For 9 point defects in crystals that contain silicon, the distance to the site's neighbours, substitution energy and change in volume per atom were calculated with PET-MAD-S 1.6, using UPET, and the results are collected in the following table.

| crystal | crystal structure | defect | mean distance to neighbours (Å) | substitution energy (eV) | change in volume (%) |
|---|---|---|---|---|---|
| Si3PbC4 | P3m1 | Ta-doped, cell of 32 atoms | 2.06 | −4.677 | −2.4 |
| Si4Ge3C | Amm2 | P-doped, cell of 32 atoms | 2.29 | −0.596 | −1.3 |
| Pt2MoSi3 | Pmc2_1 | Zn-doped, cell of 24 atoms | 2.54 | 1.826 | −0.1 |
| SiGe9 | R3m | As-doped, cell of 40 atoms | 2.49 | 0.377 | 0.4 |
| Pd2Si | P-62m | Ge-doped, cell of 27 atoms | 2.53 | 0.702 | 0.9 |
| TaSiC2 | P6_3mc | Al-doped, cell of 32 atoms | 2.03 | −0.796 | 0.9 |
| NiSi2 | fluorite | Ge-doped, cell of 24 atoms | 2.37 | 0.534 | 1.0 |
| SiGe6 | C2/m | Sb-doped, cell of 28 atoms | 2.63 | 0.717 | 2.2 |
| Si2GeC | R3m | As-doped, cell of 32 atoms | 2.37 | −0.065 | 5.1 |

The highest substitution energy is found for Zn-doped Pt2MoSi3 and the lowest for Ta-doped Si3PbC4. As the substitution energy increases, the distance to the site's neighbours mostly increases too. Zn-doped Pt2MoSi3 and Sb-doped SiGe6 form an exception: with substitution energy values of 1.826 eV and 0.717 eV, the distance to the site's neighbours of Zn-doped Pt2MoSi3 (2.54 Å) is smaller than that of Sb-doped SiGe6 (2.63 Å). The 4 crystals that contain carbon have a mean substitution energy of −1.533 eV, while the others have one of 0.831 eV. Here the defects are neutral, and the energies are for atoms exchanged with the pure elements.